This memo covers 16 point defects in crystals that contain scandium. For each, maximum gap near the Fermi level, defect formation energy, maximum shift of a host atom and outward shift of the neighbours were calculated with PBE, using VASP.

```
crystal,crystal structure,defect,max. gap near the Fermi level (eV),defect formation energy (eV),max. shift of a host atom (Å),mean outward shift of neighbours (Å)
LuScSi2O7,C2,"O vacancy (site 3 of 4), cell of 32 atoms",3.7,5.36,0.32,-0.31
ScGa3O6,R3,"Sc-on-Ga antisite (site 3 of 3), cell of 40 atoms",3.2,-4.10,0.09,0.07
Cs3ScV2O8,P-3m1,"O vacancy (4-fold site), cell of 27 atoms",2.6,5.17,0.62,0.33
Sc2GaInO6,R3,"O vacancy (site 2 of 2), cell of 39 atoms",2.1,4.27,0.53,-0.05
ScAlInN3,P3m1,"In vacancy, cell of 23 atoms",1.7,3.86,0.12,0.10
ScInN2,R-3m,"Sc-on-In antisite, cell of 32 atoms",1.1,-4.22,0.06,-0.04
ScCuS2,P3m1,"Cu vacancy, cell of 35 atoms",1.0,0.48,0.05,0.02
Sc2InN3,I4/mmm,"In-on-Sc antisite, cell of 30 atoms",0.9,4.51,0.08,0.06
Sc3AlN4,C2/m,"Sc vacancy (site 1 of 2), cell of 31 atoms",0.8,8.93,0.13,0.12
YSc2InN4,P2/m,"Y-on-In antisite, cell of 32 atoms",0.7,-4.03,0.04,0.00
Sc2GaInN4,Cmmm,"N vacancy (next to 1 Ga, 1 In and 4 Sc), cell of 31 atoms",0.6,2.16,0.25,0.06
Sc3In2N5,C2/m,"N vacancy (next to 4 In and 2 Sc), cell of 29 atoms",0.6,1.76,0.12,0.02
ScGaN2,Pmmn,"N-on-Ga antisite, cell of 32 atoms",0.5,4.88,0.38,0.05
Sc4AlN5,C2/m,"N vacancy (next to 2 Al and 4 Sc), cell of 29 atoms",0.5,3.01,0.12,0.08
Sc2SeC,R3m,"Sc vacancy (7-fold site), cell of 27 atoms",0.4,5.07,0.49,0.49
Y3Sc2AlN6,P2/m,"N vacancy (next to 4 Sc and 2 Y), cell of 23 atoms",0.4,3.29,0.18,0.07
```

The defect formation energy ranges from -4.22 eV for the Sc-on-In antisite in ScInN2 to 8.93 eV for the Sc vacancy in Sc3AlN4. In most cases, a larger maximum shift of a host atom goes with a higher defect formation energy. An exception: the O vacancy in Sc2GaInO6 has a larger maximum shift of a host atom than the Sc vacancy in Sc3AlN4 (0.53 Å, 0.13 Å), but a lower defect formation energy (4.27 eV, 8.93 eV).

The defects are neutral. Their energies are for atoms exchanged with the pure elements.